Below you'll find electron affinity and band gap for 13 films that contain selenium. These are calculated values (LDA, run in VASP). For the geometries, I used structures that had already been relaxed with PBEsol, a different method.

| crystal | crystal structure | film | electron affinity (eV) | band gap (eV) |
|---|---|---|---|---|
| Cd5Te4Se(010) | R3m | 6.8 Å | 4.120 | 1.376 |
| GeSe2(110) | I-42d | 12.2 Å | 4.860 | 1.375 |
| GeSnSeS(11-20) | R3m | 8.0 Å | 4.197 | 0.711 |
| SrSe(110) | rock salt | 15.4 Å | 2.671 | 1.649 |
| CdHgTeSe(11-20) | P3m1 | 8.9 Å | 4.685 | 0.935 |
| MgGeSe3(11-20) | R3c | 13.2 Å | 5.600 | 0.509 |
| Pb3SeS2(010) | Immm | 6.0 Å | 3.310 | 1.292 |
| Hg6Te5Se(010) | Cm | 13.7 Å | 4.875 | 0.170 |
| Sc2GeTe2Se2(100) | Imm2 | 8.4 Å | 4.364 | 0.395 |
| GeSe(11-20) | R3m | 21.5 Å | 4.481 | 0.397 |
| Sb4Te3Se3(010) | C2/m | 8.3 Å | 4.290 | 0.821 |
| Bi2SeO2(101) | I4/mmm | 7.4 Å | 3.358 | 1.629 |
| Zn3SeS2(100) | Imm2 | 7.7 Å | 3.938 | 2.182 |

The electron affinity and the band gap tend to move in opposite directions here. Where the electron affinity is larger, the band gap is usually smaller. It doesn't hold for GeSe2(110) and GeSnSeS(11-20). With 4.860 eV against 4.197 eV, GeSe2(110) has the larger electron affinity of the two, yet its band gap (1.375 eV) is larger than that of GeSnSeS(11-20) (0.711 eV). For the 5 crystals that contain germanium, the mean electron affinity is 4.700 eV. For all the others it is 3.906 eV.